Crystals that contain arsenic: degree of spin polarisation near the Fermi level, density and volume per atom

Here we consider 9 crystals that contain arsenic and report their degree of spin polarisation near the Fermi level, density and volume per atom, which were calculated at the LDA level with VASP 6.6.1.

| crystal | degree of spin polarisation (%) | density (g/cm³) | volume per atom (Å³) |
|---|---|---|---|
| DyAs (rock salt) | 97.30 | 8.627 | 22.8 |
| TbAs (rock salt) | 96.71 | 8.415 | 23.1 |
| ErAs (rock salt) | 92.99 | 8.860 | 22.7 |
| NdFeAsO (P4/nmm) | 89.43 | 8.085 | 14.9 |
| CrCoAs (P4/nmm) | 53.74 | 8.561 | 12.0 |
| SrMn2As2 (P-3m1) | 20.91 | 6.178 | 18.7 |
| CrNiAs (P-62m) | 16.30 | 8.610 | 11.9 |
| CoWAs (P4/nmm) | 5.68 | 13.481 | 13.0 |
| CoRuAs (P4/nmm) | 5.63 | 10.385 | 12.5 |

A larger volume per atom generally goes along with a higher degree of spin polarisation near the Fermi level in this set. Not every pair follows this pattern. Although CoWAs has a larger volume per atom than CrCoAs, 13.0 Å³ versus 12.0 Å³, its degree of spin polarisation near the Fermi level of 5.68 % is lower than that of CrCoAs, which is 53.74 %. The highest degree of spin polarisation near the Fermi level in the table belongs to DyAs (97.30 %), and the lowest to CoRuAs (5.63 %).

With LDA, calculated volumes are usually a little too small, and the densities correspondingly a little too large.